The following table holds gap between filled and empty levels and outward shift of the neighbours of 7 point defects in crystals that contain selenium, as computed with PBEsol in VASP.

\begin{tabular}{lrrrr}
\hline
crystal & crystal structure & defect & gap between filled and empty levels (eV) & mean outward shift of neighbours (Å) \\
\hline
GaIn2Cu3Se6 & P-4m2 & In-on-Cu antisite (site 2 of 2), cell of 24 atoms & 0.000 & 0.325 \\
Na3BiSe4 & I-43m & Se-on-Bi antisite, cell of 32 atoms & 0.000 & -0.166 \\
TlBiSe2 & R-3m & Bi-on-Tl antisite, cell of 28 atoms & 0.000 & -0.171 \\
ZnBeSe2 & R3m & Zn vacancy, cell of 27 atoms & 0.000 & -0.190 \\
VCu3Se4 & P-43m & V-on-Cu antisite, cell of 32 atoms & 0.174 & 0.011 \\
Cd2SeS & P-4m2 & S-on-Se antisite (site 1 of 2), cell of 24 atoms & 0.678 & -0.084 \\
Zn2SeS & R3m & Se vacancy (site 1 of 2), cell of 31 atoms & 1.419 & -0.174 \\
\hline
\end{tabular}

In this table the gap between filled and empty levels and the outward shift of the neighbours show no clear relation. The outward shift of the neighbours is largest for the In-on-Cu antisite in GaIn2Cu3Se6 (0.325 Å) and smallest for the Zn vacancy in ZnBeSe2 (-0.190 Å).